Density of states near the Fermi level and net spin moment per atom, crystals that contain scandium

11 crystals that contain scandium with their density of states near the Fermi level and net spin moment per atom, calculated with r2SCAN in VASP 6.6.1. Prior structure relaxation: PBEsol.

| crystal | DOS within 0.2 eV of the Fermi level (states/eV per atom) | net moment per atom (μB) |
|---|---|---|
| ScTi2FeO6 (R3) | 0.23 | 0.30 |
| ScFe2BiO6 (C2/m) | 0.32 | 0.56 |
| GdScSi4 (I-4m2) | 0.34 | 1.17 |
| ScCrInC (P-6m2) | 0.45 | 0.54 |
| ScFe2 (cubic Laves) | 0.48 | 1.05 |
| La2ScFeSe6 (Fm-3m) | 0.55 | 0.10 |
| GdScIr4 (F-43m) | 0.57 | 1.17 |
| ScVHg (I4mm) | 0.58 | 0.33 |
| Sc2V (P-6m2) | 0.77 | 0.31 |
| ScTiCu2 (P4/mmm) | 0.85 | 0.17 |
| ScCo5 (P6/mmm) | 1.06 | 1.26 |

ScCo5 tops the table in net spin moment per atom with 1.26 μB, and La2ScFeSe6 comes last with 0.10 μB. Density of states near the Fermi level shows no clear dependence on net spin moment per atom among these crystals.